**Data set of mean nearest-neighbour distance, work function and surface energy for films that contain platinum**

Here you will find calculated values of the mean nearest-neighbour distance, work function and surface energy for 10 films that contain platinum. The calculations were done with PBE in the unnamed plane-wave code.

<table>
<tr><th>crystal</th><th>crystal structure</th><th>film</th><th>mean nearest-neighbour distance (Å)</th><th>work function (eV)</th><th>surface energy (J/m²)</th></tr>
<tr><td>NiPtSi2(010)</td><td>Pmn2_1</td><td>16.2 Å</td><td>2.353</td><td>4.87</td><td>1.74</td></tr>
<tr><td>CoPtSi4(11-20)</td><td>R-3m</td><td>3.9 Å</td><td>2.302</td><td>4.72</td><td>1.33</td></tr>
<tr><td>Fe5Ni4Pt(110)</td><td>Pmmm</td><td>8.4 Å</td><td>2.481</td><td>4.91</td><td>2.00</td></tr>
<tr><td>Cu3AgPt(11-20)</td><td>R3m</td><td>6.8 Å</td><td>2.526</td><td>4.48</td><td>1.38</td></tr>
<tr><td>NiPtRu2(010)</td><td>C2/m</td><td>4.0 Å</td><td>2.497</td><td>4.77</td><td>2.43</td></tr>
<tr><td>PdPtGe2(100)</td><td>Pmn2_1</td><td>5.5 Å</td><td>2.489</td><td>4.53</td><td>1.08</td></tr>
<tr><td>HfPtBi(110)</td><td>I4mm</td><td>4.8 Å</td><td>2.735</td><td>3.93</td><td>0.97</td></tr>
<tr><td>SrPtAs(11-20)</td><td>P6_3/mmc</td><td>8.6 Å</td><td>2.667</td><td>3.64</td><td>0.85</td></tr>
<tr><td>Al2Pt(100)</td><td>I4/mcm</td><td>12.2 Å</td><td>2.580</td><td>4.01</td><td>1.35</td></tr>
<tr><td>Co2Pt3Rh(101)</td><td>P4/mmm</td><td>5.3 Å</td><td>2.481</td><td>5.27</td><td>1.85</td></tr>
</table>

There is a tendency, with some exceptions, for the work function to be larger in crystals where the surface energy is higher. Cu3AgPt(11-20) and CoPtSi4(11-20) go against this tendency. The surface energy of Cu3AgPt(11-20) (1.38 J/m²) is higher than that of CoPtSi4(11-20) (1.33 J/m²), yet its work function (4.48 eV) is smaller than the work function of CoPtSi4(11-20) (4.72 eV). For the 3 crystals in the table that contain nickel, the surface energy averages 2.06 J/m², while the remaining crystals average 1.26 J/m².